## Calculated minimum optical phonon frequency and elastic constant C44 of crystals of space group P-3m1

The minimum optical phonon frequency and elastic constant C44 given here for 13 crystals of space group P-3m1 are calculated values, obtained with SevenNet-l3i5 in SevenNet 0.13.0.

| crystal | min. optical phonon at Γ (cm⁻¹) | C44 (GPa) |
|---|---|---|
| Zn2SnTeSe2 | -71 | 22.4 |
| In2AuSb3 | 21 | 4.3 |
| CdCu2SiO4 | 22 | 5.9 |
| ZnCu2SiO4 | 41 | 16.6 |
| In3Te2S | 46 | 20.1 |
| Ti3Cr3Al2C4 | 53 | 70.9 |
| SrCa2Sb2 | 63 | 17.8 |
| Ba2SrNb3O9 | 67 | 91.1 |
| CrMoN2 | 82 | 113.0 |
| SrCa2As2 | 88 | 26.5 |
| SrCa2P2 | 99 | 30.9 |
| ScAl2InO6 | 108 | 118.5 |
| ZrVN2 | 133 | 88.8 |

As a rule, crystals whose elastic constant C44 is higher also have a higher minimum optical phonon frequency. One departure is seen for Zn2SnTeSe2, whose elastic constant C44 of 22.4 GPa is higher than the 16.6 GPa of ZnCu2SiO4, while its minimum optical phonon frequency of -71 cm⁻¹ is lower than the 41 cm⁻¹ of ZnCu2SiO4. A similar exception is presented by Ba2SrNb3O9 in comparison with SrCa2P2. Although a higher elastic constant C44 is computed for Ba2SrNb3O9 (91.1 GPa, against 30.9 GPa for SrCa2P2), a minimum optical phonon frequency of 67 cm⁻¹ is obtained, which is lower than the value of 99 cm⁻¹ for SrCa2P2. In the series SrCa2P2 30.9 GPa, SrCa2As2 26.5 GPa, SrCa2Sb2 17.8 GPa, one element is replaced by the next one down its group, and the elastic constant C44 falls at each step. By convention, imaginary phonon frequencies are given as negative numbers in the table. A structure with such frequencies is not stable in the form considered.